We calculate the degree of spin polarisation near the Fermi level and maximum atomic spin moment of 6 crystals that contain antimony with rSCAN, using VASP 6.6.1, and collect the results in the table below. The crystal structures were relaxed with PBEsol before these calculations. The mean atomic mass is not a result of the calculations. It follows directly from the formula.

| crystal | degree of spin polarisation (%) | max. spin moment of an atom (μB) | mean atomic mass (u) |
|---|---|---|---|
| CaTiCd4Sb4 (P2/m) | 65.5 | 1.427 | 102 |
| Fe3NiSb4 (P2/m) | 47.0 | 2.125 | 89 |
| CrSb (NiAs type) | 51.2 | 3.148 | 87 |
| Fe2Sb2P3Cl3 (Pmm2) | 38.7 | 3.245 | 55 |
| EuAuSb (P6_3/mmc) | 96.2 | 6.531 | 157 |
| EuAgSb (P6_3/mmc) | 98.9 | 6.539 | 127 |

You can see a tendency for the mean atomic mass to be higher where the degree of spin polarisation near the Fermi level is higher. CrSb and Fe3NiSb4 go against the tendency. The degree of spin polarisation near the Fermi level of CrSb is higher (51.2 %, compared with 47.0 %), and still its mean atomic mass is lower: 87 u compared with 89 u.